Crystals that contain vanadium: density and volume per atom

The following table contains calculated density and volume per atom for 10 crystals that contain vanadium. The calculations used SevenNet-l3i5 as implemented in SevenNet.

| crystal | structure | density (g/cm³) | volume per atom (Å³) |
|---|---|---|---|
| V2H | C2/m | 5.899 | 9.65 |
| TaVN2 | Imm2 | 10.858 | 9.94 |
| Ta5V2SiC6 | R3m | 11.529 | 11.39 |
| V2AlC | P6_3/mmc | 4.849 | 12.06 |
| Hf2VWO8 | Cmmm | 8.225 | 12.11 |
| VMn2Al | Heusler | 6.349 | 12.28 |
| V2CdP4O14 | P-1 | 3.533 | 12.58 |
| V2CoNiSi2 | P-4m2 | 5.647 | 13.51 |
| Na3VO4 | I-42m | 2.458 | 15.53 |
| VO2 | Imma | 2.744 | 16.73 |

- In general, the density is lower where the volume per atom is larger.
- Ta5V2SiC6 and V2H are one exception. Ta5V2SiC6 has the larger volume per atom of the two, 11.39 Å³ compared with 9.65 Å³, while its density, 11.529 g/cm³, is higher than that of V2H, 5.899 g/cm³.
- The higher density of Ta5V2SiC6 relative to V2H, despite its larger volume per atom, follows from its mean atomic mass: 79 u for Ta5V2SiC6 compared with 34 u for V2H.
- In addition, VMn2Al has a larger volume per atom than V2AlC (12.28 Å³ and 12.06 Å³, respectively) but a higher density (6.349 g/cm³ and 4.849 g/cm³, respectively), which constitutes a further exception.
- Density is the ratio of mean atomic mass to volume per atom, so the heavier atoms of VMn2Al (mean mass 47 u, against 35 u for V2AlC) make it the denser crystal in spite of its larger volume per atom.
- The 4 crystals in the table that contain oxygen differ in mean volume per atom from the others: 14.24 Å³ compared with 11.47 Å³.
- The volume per atom ranges from 9.65 Å³ for V2H to 16.73 Å³ for VO2.

Some of the crystals considered exist only on paper, and calculations of this type do not show whether all of them can be produced.